# Crystals of space group P6_3/mmc and their elastic constant C13, elastic constant C12 and volume per atom

The table holds calculated elastic constant C13, elastic constant C12 and volume per atom. It covers 7 crystals of space group P6_3/mmc. The calculations used PET-MAD-S 1.6 in UPET 0.3.1.

| crystal | C13 (GPa) | C12 (GPa) | volume per atom (Å³) |
|---|---|---|---|
| Ti3SiB2 | 128 | 106 | 13.134 |
| BaZrS3 | 13 | 31 | 25.760 |
| Hf2AsP | 108 | 87 | 18.652 |
| Hf4AlN3 | 121 | 95 | 13.604 |
| IrRuGe | 128 | 369 | 14.130 |
| AlWN2 | 142 | 203 | 9.349 |
| NaAgAs | 48 | 39 | 19.074 |

The largest volume per atom belongs to BaZrS3, at 25.760 Å³. The smallest volume per atom belongs to AlWN2, at 9.349 Å³. As a rule, the volume per atom is smaller where the elastic constant C13 is higher. The rule is not strict. Compare IrRuGe and Hf4AlN3. The elastic constant C13 of IrRuGe is higher: 128 GPa against 121 GPa. But its volume per atom is larger: 14.130 Å³ against 13.604 Å³.